**Computed volume per atom, lattice parameter c and formation energy of crystals of the CdI2 type**

Below are the volume per atom, lattice parameter c and formation energy of 8 crystals of the CdI2 type. All values come from SevenNet-l3i5+D3(BJ) calculations run in SevenNet 0.13.0.

| crystal | volume per atom (Å³) | c (Å) | formation energy (eV/atom) |
|---|---|---|---|
| PtO2 | 11.876 | 4.14 | -0.42 |
| SnO2 | 13.331 | 4.45 | -1.56 |
| HfO2 | 13.780 | 4.58 | -3.35 |
| MgCl2 | 21.649 | 5.73 | -2.00 |
| SnS2 | 22.561 | 5.84 | -0.54 |
| ZrSe2 | 24.733 | 6.10 | -1.32 |
| SnSe2 | 26.200 | 6.17 | -0.37 |
| CdI2 | 35.390 | 6.80 | -0.86 |

The order by lattice parameter c and the order by volume per atom match exactly for every crystal in the table.